Here are 10 crystals that contain niobium, each with its density, mean nearest-neighbour distance and formation energy. The numbers come from calculations with optB88-vdW, run in CP2K 2026.2.

```
crystal       structure  density (g/cm³)  mean nearest-neighbour distance (Å)  formation energy (eV/atom)
Nb2W3            I4/mmm             14.5                                2.782                      −0.035
Hf3Ti2NbN6         C2/m             10.3                                2.183                      −1.946
Ta3Nb2Si3C2        Imm2              9.4                                2.348                      −0.158
TaNbWMoSe8         Pmm2              7.3                                2.588                      −0.715
Zr5Nb              Pmmm              6.8                                3.004                       0.099
Nb2Mo2Si5Ge3       Amm2              6.7                                2.682                      −0.149
TiNbAlC           P-6m2              5.2                                2.322                      −0.693
NbSiC2            P-4m2              4.8                                1.976                       0.180
NbAlC2           P6_3mc              4.5                                2.032                      −0.111
TiNbSeS3           P3m1              4.3                                2.497                      −1.247
```

- At the top of the formation energy scale sits NbSiC2, with 0.180 eV/atom. At the bottom sits Hf3Ti2NbN6, with −1.946 eV/atom.
- The mean nearest-neighbour distance and the formation energy do not follow each other in any obvious way.
- Split the table in two. The 3 crystals that contain titanium average −1.295 eV/atom in formation energy, and the remaining ones average −0.127 eV/atom.